Calculated mean nearest-neighbour distance, elastic constant C13 and shear modulus for crystals that contain copper

Using UPET with PET-OMat-S, we calculated the mean nearest-neighbour distance, elastic constant C13 and shear modulus for 9 crystals that contain copper. The table shows what came out.

| crystal | structure | mean nearest-neighbour distance (Å) | C13 (GPa) | shear modulus (GPa) |
|---|---|---|---|---|
| InCuAu2 | P4/mmm | 2.883 | 95.55 | 19.40 |
| Cu2BiSb | P-6m2 | 2.658 | 56.76 | 21.42 |
| CuPtIr | P3m1 | 2.645 | 152.89 | 96.28 |
| Cu3Ir | I4/mmm | 2.603 | 163.99 | 52.03 |
| In3Ni6Cu2Ag | P-6m2 | 2.543 | 63.44 | 40.54 |
| NiCu2Ag | R-3m | 2.538 | 87.30 | 47.13 |
| Al2NiCu5 | R-3m | 2.496 | 70.33 | 32.91 |
| Al2NiCu | R3m | 2.492 | 77.18 | 44.75 |
| ZnCuTeS | R3m | 2.375 | 37.23 | 11.95 |

Of the crystals in the table, CuPtIr has the highest shear modulus, at 96.28 GPa, and ZnCuTeS has the lowest shear modulus, at 11.95 GPa. The shear modulus and the elastic constant C13 mostly rise together here. In3Ni6Cu2Ag and InCuAu2 go against this. Although In3Ni6Cu2Ag has the higher shear modulus of the two, 40.54 GPa against 19.40 GPa, its elastic constant C13 is lower, 63.44 GPa against 95.55 GPa.